We calculate the maximum shift of a host atom and outward shift of the neighbours of 9 cobalt vacancies with r2SCAN+rVV10, using the unnamed code, and collect the values in the table below.

```
crystal   crystal structure                                                                 defect  max. shift of a host atom (Å)  mean outward shift of neighbours (Å)
Co2P                 I4/mmm  Co vacancy, +1.5% biaxial strain in the (001) plane, cell of 23 atoms                          0.049                                   0.0
CoMoTeO6                  –                                    Co vacancy, sheet, cell of 35 atoms                          0.295                                   0.1
Co5NiS8               F-43m                             Co vacancy (6-fold site), cell of 27 atoms                          0.113                                   0.1
TaNbCo6               P-6m2                             Co vacancy (site 2 of 2), cell of 23 atoms                          0.090                                   0.0
ThCoSi3                I4mm                                           Co vacancy, cell of 24 atoms                          0.048                                   0.0
CoAgO2             P6_3/mmc                                           Co vacancy, cell of 31 atoms                          0.142                                   0.1
Al5Co4Pt             P4/mmm                             Co vacancy (site 2 of 2), cell of 39 atoms                          0.099                                   0.0
TiCo6Mo               P-6m2                             Co vacancy (site 1 of 2), cell of 23 atoms                          0.103                                   0.0
TiCoSb         half-Heusler                                           Co vacancy, cell of 23 atoms                          0.053                                   0.0
```

Ranking the crystals by outward shift of the neighbours and by maximum shift of a host atom gives broadly similar orders, with a larger outward shift of the neighbours usually meaning a larger maximum shift of a host atom. The maximum shift of a host atom ranges from 0.048 Å for the Co vacancy in ThCoSi3 to 0.295 Å for the Co vacancy in CoMoTeO6.